# Crystals that contain phosphorus, calculated density of states near the Fermi level and volume per atom

For 6 crystals that contain phosphorus we calculated the density of states near the Fermi level and volume per atom with mBEEF in VASP 6.6.1. The values are set out in the following table.

```
crystal  structure  DOS within 0.2 eV of the Fermi level (states/eV per atom)  volume per atom (Å³)
TaP        WC type                                                      0.152                15.397
Mo2P3        P-6m2                                                      0.183                15.297
W2P3         P-6m2                                                      0.222                15.338
Ta2P3        P-6m2                                                      0.633                16.563
TaP      rock salt                                                      0.641                15.655
Nb2P3        P-6m2                                                      0.724                16.708
```

For density of states near the Fermi level, the extremes are Nb2P3 at 0.724 states/eV per atom and TaP (WC type) at 0.152 states/eV per atom, the former being the highest and the latter the lowest in the table. A larger volume per atom tends to go with a higher density of states near the Fermi level, although not in every case. TaP (WC type) and Mo2P3 are an exception: the volume per atom of TaP (WC type) is larger (15.397 Å³ against 15.297 Å³), but its density of states near the Fermi level of 0.152 states/eV per atom is lower than that of Mo2P3 (0.183 states/eV per atom).